We calculate the net spin moment per atom, degree of spin polarisation near the Fermi level and mean nearest-neighbour distance of 11 crystals of space group Cmmm with PBEsol, using VASP, and collect the results in the table below. We take the mean atomic mass from the formula, not from the calculations.

```
crystal   net moment per atom (μB)  degree of spin polarisation (%)  mean nearest-neighbour distance (Å)  mean atomic mass (u)
MgCuF4                        0.17                           100.00                               1.9784                  27.3
VCrO4                         0.50                            92.18                               1.8959                  27.8
NaMnH4                        0.48                            69.50                               1.7369                  13.7
Mn3Zn4Ag                      1.09                            53.44                               2.6040                  66.8
Mn3AuPd2                      2.10                            51.86                               2.6918                  95.8
MnNi5Pt2                      0.88                            42.49                               2.5455                  92.3
MnMoO4                        0.41                            38.51                               1.9054                  35.8
CoRh3                         0.58                            32.48                               2.5315                  91.9
CoW5                          0.27                            18.71                               2.6507                 163.0
Mn2Ni5Pt                      1.15                            11.25                               2.4881                  74.8
CrCu5                         0.61                             4.85                               2.5271                  61.6
```

The table shows a tendency for mean nearest-neighbour distance and mean atomic mass to rise together. One departure is seen for Mn3Zn4Ag, whose mean nearest-neighbour distance of 2.6040 Å is larger than the 2.5315 Å of CoRh3, while its mean atomic mass of 66.8 u is lower than the 91.9 u of CoRh3. For mean nearest-neighbour distance, the values run between 1.7369 Å for NaMnH4 and 2.6918 Å for Mn3AuPd2.